The table lists 13 films that contain tantalum with their density of states near the Fermi level and work function. All values were calculated with r2SCAN+rVV10 in VASP 6.6.1. Atomic positions and cells were relaxed beforehand with PBEsol.

```
crystal	crystal structure	film	DOS within 0.2 eV of the Fermi level (states/eV per atom)	work function (eV)
TaNb2C3(10-10)	P-3m1	5.4 Å	0.3	4.08
TaN(10-10)	NiAs type	10.0 Å	0.3	4.44
TaSnS2(11-20)	P6_3/mmc	8.2 Å	0.3	4.17
TiTaO4(010)	Cmmm	10.1 Å	0.3	4.20
Ta4GaSe8(001)	F-43m	15.5 Å	0.4	4.73
Ta3Ga2Si3Ge(001)	–	13 Å, Ga at the surface	0.4	4.14
TaVN2(100)	Imm2	8.5 Å	0.6	4.51
TaGe2(0001)	P6_222	11.2 Å	0.7	4.44
TaSi2(0001)	P6_422	10.9 Å	0.7	4.23
TiTaSi2(11-20)	–	7 Å, Si at the surface	0.7	4.67
TaW2Mo(001)	C2/c	6.8 Å	0.9	4.84
Ta3Mo2(010)	Fmmm	9.2 Å	0.9	4.88
TaWMo2Si8(010)	Cmm2	3.9 Å	1.0	4.54
```

- The density of states near the Fermi level mostly rises with the work function. Crystals with a larger work function usually show a higher density of states near the Fermi level.
- Ta4GaSe8(001) and TaGe2(0001) form an exception. The work function of Ta4GaSe8(001) is 4.73 eV, against 4.44 eV for TaGe2(0001). The density of states near the Fermi level of Ta4GaSe8(001) is 0.4 states/eV per atom, which is lower than the 0.7 states/eV per atom of TaGe2(0001).
- Another exception is the pair of TaN(10-10) and Ta3Ga2Si3Ge(001). TaN(10-10) has the larger work function, with 4.44 eV against 4.14 eV. Yet the density of states near the Fermi level of TaN(10-10) is lower, with 0.3 states/eV per atom against 0.4 states/eV per atom.